# Crystals of four elements: calculated mean nearest-neighbour distance, elastic constant C13 and elastic constant C12

Using SevenNet-l3i5 in SevenNet, we computed the mean nearest-neighbour distance, elastic constant C13 and elastic constant C12 of 16 crystals of four elements. The table summarizes what came out.

<table>
<tr><th>crystal</th><th>mean nearest-neighbour distance (Å)</th><th>C13 (GPa)</th><th>C12 (GPa)</th></tr>
<tr><td>Cs2HfI3Br3 (R3m)</td><td>3.04</td><td>5.03</td><td>5.14</td></tr>
<tr><td>Ti2Al5Ni2Rh5 (P4mm)</td><td>2.59</td><td>188.79</td><td>174.29</td></tr>
<tr><td>MgZn2CdSe4 (P3m1)</td><td>2.53</td><td>32.47</td><td>38.04</td></tr>
<tr><td>Fe3NiPtRu (P4mm)</td><td>2.45</td><td>199.00</td><td>248.42</td></tr>
<tr><td>CoPtSi2Ge2 (R-3m)</td><td>2.38</td><td>103.10</td><td>110.75</td></tr>
<tr><td>CoNiMoSi6 (I4mm)</td><td>2.36</td><td>161.63</td><td>152.22</td></tr>
<tr><td>Y2ScInN4 (I4/mmm)</td><td>2.35</td><td>102.31</td><td>95.52</td></tr>
<tr><td>ZrHfCN (P3m1)</td><td>2.31</td><td>134.95</td><td>154.70</td></tr>
<tr><td>Mn3Ni3AsP2 (P-6)</td><td>2.29</td><td>128.33</td><td>128.23</td></tr>
<tr><td>La2LuScO6 (R3)</td><td>2.21</td><td>53.54</td><td>89.03</td></tr>
<tr><td>RbKNb2O6 (P4/mmm)</td><td>2.21</td><td>73.39</td><td>138.61</td></tr>
<tr><td>HfWCN (P3m1)</td><td>2.20</td><td>258.20</td><td>234.13</td></tr>
<tr><td>Ba2TiVO6 (P4/mmm)</td><td>2.17</td><td>122.70</td><td>132.56</td></tr>
<tr><td>GaInAsN (P3m1)</td><td>2.16</td><td>36.90</td><td>55.12</td></tr>
<tr><td>HfTiVN3 (P3m1)</td><td>2.13</td><td>195.86</td><td>209.60</td></tr>
<tr><td>CoPdSO (R3m)</td><td>2.09</td><td>87.37</td><td>114.09</td></tr>
</table>

There is no clear connection here between elastic constant C12 and mean nearest-neighbour distance. The largest mean nearest-neighbour distance in the table belongs to Cs2HfI3Br3, and the smallest mean nearest-neighbour distance belongs to CoPdSO.